# Crystals of space group P6/mmm and their calculated Fermi velocity, volume per atom and formation energy

For 7 crystals of space group P6/mmm, the Fermi velocity, volume per atom and formation energy given in the table were obtained from PBE calculations performed with VASP 6.6.1.

| crystal | mean Fermi velocity (×10⁵ m/s) | volume per atom (Å³) | formation energy (eV/atom) |
|---|---|---|---|
| CoSi2 | 3.55 | 12.5 | 0.30 |
| In2Ag | 11.24 | 24.2 | 0.14 |
| CdBi2 | 8.56 | 30.6 | 0.10 |
| PrHg2 | 1.60 | 25.8 | -0.51 |
| TlBi2 | 10.18 | 32.7 | -0.01 |
| In2Bi | 9.27 | 29.9 | 0.06 |
| Ag2P | 7.48 | 17.8 | 0.42 |

Among the crystals in the table, Ag2P has the highest formation energy (0.42 eV/atom), whereas PrHg2 has the lowest (-0.51 eV/atom). A lower formation energy is mostly found in crystals whose volume per atom is larger. Not all pairs follow the trend. For CdBi2, the volume per atom is larger than for PrHg2 (30.6 Å³ against 25.8 Å³), while the formation energy of CdBi2 (0.10 eV/atom) is higher than that of PrHg2 (-0.51 eV/atom).